### Calculated density and lattice parameter a for crystals of space group P3m1 that contain carbon

Below you'll find density and lattice parameter a for 11 crystals of space group P3m1 that contain carbon. These are calculated values. I used GPAW 26.7.0 with PBEsol.

```
crystal	density (g/cm³)	a (Å)
Nb4WCN4	9.782	2.93
Si3GeSnC3	4.635	3.35
Al5Ga5As2C6	4.601	3.49
Si4GeC	3.199	3.61
TaMo2SiC4	7.572	3.38
V4WCN4	8.494	2.77
TaVWC3	12.440	3.06
HfSi4C5	5.111	3.16
WSnC2	9.540	3.42
Ta4WCN4	15.223	2.93
Si3Ge5Sn3C	4.973	3.99
```

If you sort by density, the lattice parameter a mostly drops as you go. A higher density tends to mean a smaller lattice parameter a. Compare TaVWC3 with V4WCN4. TaVWC3 has a higher density (12.440 g/cm³ against 8.494 g/cm³). Its lattice parameter a, though, is larger: 3.06 Å against 2.77 Å.

The mean lattice parameter a is 2.88 Å for the 3 crystals that contain nitrogen. For all others it is 3.43 Å. V4WCN4 has the smallest lattice parameter a here, 2.77 Å. At the other end is Si3Ge5Sn3C, with 3.99 Å.